A survey of elastic constant C33, shear modulus, elastic constant C13 and mean nearest-neighbour distance in crystals that contain antimony

Listed below are 16 crystals that contain antimony together with their elastic constant C33, shear modulus, elastic constant C13 and mean nearest-neighbour distance, as calculated with PBEsol in VASP.

```
crystal              C33 (GPa)  shear modulus (GPa)  C13 (GPa)  mean nearest-neighbour distance (Å)
Zn2Ni2SbAs (P4mm)       214.36                   48      87.25                                 2.54
Fe2SbTe (P-6m2)         250.67                   71      84.20                                 2.53
CuPtSb2 (P-3m1)         195.55                   34      73.13                                 2.67
AlGa2SbP2 (I-4m2)       106.97                   41      52.66                                 2.43
Al4GaSb2As3 (I-4m2)      91.89                   35      47.71                                 2.53
In5SbP4 (I-4m2)          83.41                   28      47.07                                 2.58
Al2InSbAs2 (I-4m2)       87.47                   31      45.61                                 2.54
Al3BSb4 (P-4m2)         102.68                   33      45.17                                 2.55
GaIn2Sb2P (I-4m2)        77.42                   27      39.87                                 2.62
ZnSnSb2 (I-42d)          69.50                   24      36.18                                 2.68
In3AgSb2Te2 (P-4m2)      57.12                   17      36.16                                 2.79
Al3In2SbAs4 (R3m)       117.06                   31      33.63                                 2.51
Ga2InSb3 (P3m1)          86.91                   24      29.17                                 2.67
In4Sb2AsP (P3m1)         98.20                   22      28.03                                 2.67
K2Be2SbAs (P-6m2)        52.92                   27       8.27                                 2.71
ScSbO4 (I-4)             20.89                    5       5.27                                 1.89
```

As a rule, crystals with a higher elastic constant C13 also tend to have a higher shear modulus, though the tendency is not strict. A counterexample is provided by In3AgSb2Te2 and K2Be2SbAs. With an elastic constant C13 of 36.16 GPa, In3AgSb2Te2 lies above K2Be2SbAs at 8.27 GPa, but its shear modulus, at 17 GPa, is lower than the 27 GPa found for K2Be2SbAs.